My calculations with rSCAN in VASP 6.6.1 gave the degree of spin polarisation near the Fermi level and maximum atomic spin moment of the 6 crystals that contain niobium shown in the table. Before these calculations, I had relaxed the crystal structures with PBE. The column with the mean atomic mass only depends on the formula, so it is not a calculated result.

\begin{tabular}{lrrr}
\hline
crystal & mean atomic mass (u) & degree of spin polarisation (\%) & max. spin moment of an atom (μB) \\
\hline
Sr2NbRuO6 (I4/m) & 47 & 99.9 & 0.82 \\
NbRuO4 (Cmmm) & 43 & 68.6 & 1.01 \\
Ba2NbFeO6 (Amm2) & 52 & 65.7 & 3.98 \\
NbFePb2O6 (Amm2) & 66 & 53.3 & 4.11 \\
NbMnP2 (P-3m1) & 52 & 30.0 & 2.72 \\
Nb3Mn3Al2 (R3m) & 62 & 16.8 & 2.93 \\
\hline
\end{tabular}

Crystals with a higher mean atomic mass mostly have a lower degree of spin polarisation near the Fermi level, though this is a tendency and not a strict rule. I noticed at least one case that does not fit. With 47 u, the mean atomic mass of Sr2NbRuO6 is higher than the 43 u of NbRuO4, but the degree of spin polarisation near the Fermi level of Sr2NbRuO6 is higher, at 99.9 % against 68.6 %. The degree of spin polarisation near the Fermi level ranges from 16.8 % for Nb3Mn3Al2 to 99.9 % for Sr2NbRuO6.